The following table gives the lattice parameter a and shear modulus of 9 crystals of space group Pm-3m that contain chlorine. Every value in it was calculated with PET-OMAD-S in UPET 0.3.1.

| crystal | a (Å) | shear modulus (GPa) |
|---|---|---|
| Li3AgCl4 | 5.2437 | 16.1 |
| K4ClF3 | 5.6560 | 14.2 |
| KNa3Cl4 | 5.8182 | 13.1 |
| Rb4ClF3 | 5.9574 | 12.2 |
| K4HCl3 | 6.1624 | 10.3 |
| Cs4ClF3 | 6.2937 | 9.5 |
| Rb3KCl4 | 6.4792 | 8.7 |
| Cs3KCl4 | 6.7809 | 6.9 |
| K4I3Cl | 6.8575 | 6.4 |

At one end of the range in shear modulus stands Li3AgCl4 with 16.1 GPa, at the other K4I3Cl with 6.4 GPa. In this table the order by shear modulus is the order by lattice parameter a turned upside down.